Each row holds one of 7 point defects in crystals that contain tellurium. The columns give the distance to the site's neighbours, change in volume per atom and density of states near the Fermi level, calculated with PBE+D3 in CP2K 2026.2.

```
crystal      crystal structure                                                                 defect  mean distance to neighbours (Å)  change in volume (%)  DOS within 0.4 eV of the Fermi level (states/eV per atom)
Sn2TeSe2S                 P3m1     As-doped, −1% biaxial strain in the (0001) plane, cell of 24 atoms                            2.714                 -0.49                                                       0.24
CuTe                      Pmmn                                                               12.5% Bi                            2.822                 -0.26                                                       0.40
Cu5Sn2Te7                   C2                                                                 20% In                            2.851                  7.66                                                       0.34
Sn2TeSeS2                 P3m1  Sb-doped, −0.75% biaxial strain in the (0001) plane, cell of 24 atoms                            2.877                  2.92                                                       0.29
Sn4Te3Se2S3                 Pm                                             Br-doped, cell of 24 atoms                            2.992                  1.62                                                       0.28
GaSbTeSe2                  R3m                                             Pb-doped, cell of 35 atoms                            3.050                  0.33                                                       0.18
In2Sb2Te5Se                 Cm                                                                 10% Bi                            3.056                 -0.70                                                       0.36
```

In this table, the density of states near the Fermi level does not follow the change in volume per atom in any clear way. CuTe with 12.5% Bi has the highest density of states near the Fermi level, with 0.40 states/eV per atom. Pb-doped GaSbTeSe2 has the lowest, with 0.18 states/eV per atom.